# Crystals of space group I4/mmm that contain chlorine and their mean nearest-neighbour distance and band gap

For 9 crystals of space group I4/mmm that contain chlorine, the mean nearest-neighbour distance and band gap were calculated with PBE, using SIESTA. The results are given in the following table.

\begin{tabular}{lrr}
\hline
crystal & mean nearest-neighbour distance (Å) & band gap (eV) \\
\hline
Sr2CuI2Cl4 & 2.62 & 0.000 \\
Ca2CuI2Cl4 & 2.59 & 0.000 \\
Ba2CuI2Cl4 & 2.68 & 0.000 \\
Ca2CrCl2O2 & 2.38 & 0.489 \\
Cs2AlInBr4Cl2 & 2.81 & 2.132 \\
Cs2AlInBr2Cl4 & 2.76 & 2.409 \\
Na5Br4Cl & 2.94 & 4.274 \\
Na5BrCl4 & 2.84 & 4.697 \\
Cs3RbCl4 & 3.52 & 5.267 \\
\hline
\end{tabular}

- The band gap and the mean nearest-neighbour distance tended to rise together: where the band gap was larger, the mean nearest-neighbour distance was usually larger as well.
- A comparison of Ca2CrCl2O2 and Sr2CuI2Cl4 gave a contrary result: Ca2CrCl2O2 had a larger band gap (0.489 eV, against 0.000 eV for Sr2CuI2Cl4), but its mean nearest-neighbour distance was smaller (2.38 Å, against 2.62 Å).
- In the series Ca2CuI2Cl4 2.59 Å, Sr2CuI2Cl4 2.62 Å, Ba2CuI2Cl4 2.68 Å, where a single element was replaced by the next one down its group, the mean nearest-neighbour distance rose at each step.

Band gaps calculated with PBE are usually smaller than measured ones. Calculations of this kind did not establish whether all of these crystals could be made, and some of them existed only on paper.